# Crystals that contain nitrogen compared by density of states near the Fermi level, mean nearest-neighbour distance and density

The table lists the density of states near the Fermi level, mean nearest-neighbour distance and density of 6 crystals that contain nitrogen, calculated with revTPSS in VASP. The mean atomic mass depends only on the formula and is therefore not a calculated result.

| crystal | DOS within 0.2 eV of the Fermi level (states/eV per atom) | mean nearest-neighbour distance (Å) | density (g/cm³) | mean atomic mass (u) |
|---|---|---|---|---|
| TaNb2N3 (P-6m2) | 0.090 | 2.2308 | 10.323 | 68 |
| ZrTiVN3 (P3m1) | 0.522 | 2.1351 | 6.385 | 39 |
| Ti2N (I4_1/amd) | 0.454 | 2.0544 | 4.851 | 37 |
| Sc3InN (Pm-3m) | 0.474 | 2.4078 | 4.978 | 53 |
| TaN (P-62m) | 0.095 | 2.0867 | 14.225 | 97 |
| TaNb3N4 (R-3m) | 0.436 | 2.1937 | 10.018 | 64 |

TaN has the highest density (14.225 g/cm³) and Ti2N the lowest (4.851 g/cm³). For most crystals in the table, a higher mean atomic mass corresponds to a higher density.

This does not hold for Sc3InN and ZrTiVN3: Sc3InN has the higher mean atomic mass of the two, 53 u compared with 39 u, while its density of 4.978 g/cm³ is lower than the 6.385 g/cm³ of ZrTiVN3. Density is mean atomic mass over volume per atom. The atoms of Sc3InN are heavier than those of ZrTiVN3, but the volume per atom of Sc3InN (17.6 Å³ against 10.1 Å³) is larger by a greater factor, so Sc3InN is less dense. Of the crystals in the table, 3 contain tantalum. Their mean density is 11.522 g/cm³, while that of the others is 5.405 g/cm³.